## Band gaps results for crystals that contain oxygen

For 17 crystals that contain oxygen, the band gaps were calculated at the PBE level in SIESTA. The results are tabulated below. All calculations used structures previously relaxed at the PBEsol level. The mean atomic mass column was taken from the formula, not from the calculations.

```
crystal,structure,band gap (eV),mean atomic mass (u)
BaMnO3,P6_3cm,0.3,48
MnNiO2,R-3m,0.5,36
MnCO3,R-3c,1.8,23
KYZr2O6,P4/mmm,2.7,41
GaPO4,I-4,4.9,27
Na2NbNO6,R32,1.9,25
NbAsO4,Pnna,2.3,39
Sr2ZrNbO6,P4/mmm,0.0,46
ScFe2BiO6,R3,0.0,46
SrHfO3,I4/mcm,4.1,63
NbV3O8,C2/m,0.0,31
SrAl2SnO6,P4/mmm,0.0,36
YAl3O6,R3,5.1,27
TaRuO4,Cmmm,0.0,58
ZrO2,P4_2/mnm,3.5,41
HfO2,Pca2_1,4.4,70
ZrHf2TiO8,P-42m,3.4,52
```

No clear relation between the band gap and the mean atomic mass was found in this table.